The entries of the following table give the elastic constant C33 and transverse speed of sound of 8 crystals that contain cobalt, as computed with PET-OMat-S in UPET 0.3.1.

| crystal | structure | C33 (GPa) | transverse speed of sound (km/s) |
|---|---|---|---|
| Sc2Co3Ru3C2 | P-4m2 | 392 | 3.745 |
| Mn2Fe9Co | P-6m2 | 375 | 3.752 |
| NbCoB | P-62m | 361 | 4.102 |
| CoCu4 | R-3m | 261 | 2.514 |
| CoCu2Ag | R-3m | 211 | 2.185 |
| CoCu | P4/nmm | 205 | 2.761 |
| Fe2Co3Ag3 | P4mm | 143 | 2.163 |
| In4CoPd | P4/mmm | 95 | 1.549 |

The transverse speed of sound and the elastic constant C33 broadly rise together. Where the transverse speed of sound is higher, the elastic constant C33 is usually higher too. The trend does not hold for every pair. For NbCoB the transverse speed of sound is 4.102 km/s, higher than the 3.745 km/s of Sc2Co3Ru3C2, but the elastic constant C33 of NbCoB is 361 GPa, which is lower than the 392 GPa found for Sc2Co3Ru3C2. Of the crystals listed, NbCoB has the highest transverse speed of sound (4.102 km/s), while the lowest transverse speed of sound belongs to In4CoPd (1.549 km/s).